Films with (100) faces: calculated electron affinity, ionisation energy and band gap

The table lists 6 films with (100) faces with their electron affinity, ionisation energy and band gap, calculated with PBE in VASP. Each crystal structure had been relaxed with PBEsol beforehand.

| crystal | crystal structure | film | electron affinity (eV) | ionisation energy (eV) | band gap (eV) |
|---|---|---|---|---|---|
| ZrO2(100) | P2_1/c | 10.1 Å | 3.723 | 7.25 | 3.532 |
| HfTiO4(100) | C2/m | 10.1 Å | 3.654 | 5.93 | 2.279 |
| Al2GaInN4(100) | I-4 | 4.6 Å | 3.438 | 4.30 | 0.862 |
| Si2Ge3Sn(100) | I-4m2 | 4.1 Å, H-capped | 3.249 | 4.67 | 1.416 |
| KLaC2O6(100) | Pmn2_1 | 10.2 Å | 2.315 | 5.84 | 3.525 |
| CsRbO2(100) | Imm2 | 10.5 Å | 1.085 | 1.97 | 0.889 |

The band gap ranges from 0.862 eV for Al2GaInN4(100) to 3.532 eV for ZrO2(100). The band gap and the ionisation energy tend to rise together: a larger band gap usually means a higher ionisation energy. The tendency does not hold for KLaC2O6(100) and HfTiO4(100). Although KLaC2O6(100) has the larger band gap, 3.525 eV compared with 2.279 eV, its ionisation energy of 5.84 eV is lower than the 5.93 eV of HfTiO4(100).